For 14 crystals of space group Pm, the volumes per atom were calculated with PET-MAD-S 1.6 using UPET 0.3.1. The results are given in the table. The column of mean atomic masses follows from the formulas and requires no calculation of the crystals.

<table>
<tr><th>crystal</th><th>volume per atom (Å³)</th><th>mean atomic mass (u)</th></tr>
<tr><td>Si5SnN8</td><td>11.30</td><td>26.5</td></tr>
<tr><td>Sc6AlIn3N10</td><td>11.37</td><td>39.1</td></tr>
<tr><td>AlIn2BN4</td><td>11.37</td><td>40.4</td></tr>
<tr><td>Al3GaPN3</td><td>12.67</td><td>28.0</td></tr>
<tr><td>NbWCN</td><td>12.87</td><td>75.7</td></tr>
<tr><td>K2TaNbO6</td><td>12.93</td><td>44.8</td></tr>
<tr><td>ZrHfTi2N2</td><td>13.95</td><td>65.6</td></tr>
<tr><td>BaCaHf2O6</td><td>14.21</td><td>63.0</td></tr>
<tr><td>Hf2GeN4</td><td>14.90</td><td>69.4</td></tr>
<tr><td>Ti3TaSi3Ge</td><td>15.39</td><td>60.2</td></tr>
<tr><td>ZrTi3Si4</td><td>15.58</td><td>43.4</td></tr>
<tr><td>ZrTi2PdSi4</td><td>15.78</td><td>50.7</td></tr>
<tr><td>AlGa7Sb3As5</td><td>24.99</td><td>78.4</td></tr>
<tr><td>Ga2In2SbAs3</td><td>26.93</td><td>89.5</td></tr>
</table>

With some exceptions, the crystals with a larger volume per atom are also those with a higher mean atomic mass. Although the volume per atom of ZrTi3Si4 (15.58 Å³) is larger than that of NbWCN (12.87 Å³), the mean atomic mass of ZrTi3Si4 (43.4 u) is lower than that of NbWCN (75.7 u). For the 3 crystals that contain gallium, the mean volume per atom is 21.53 Å³. For the remaining crystals it is 13.60 Å³.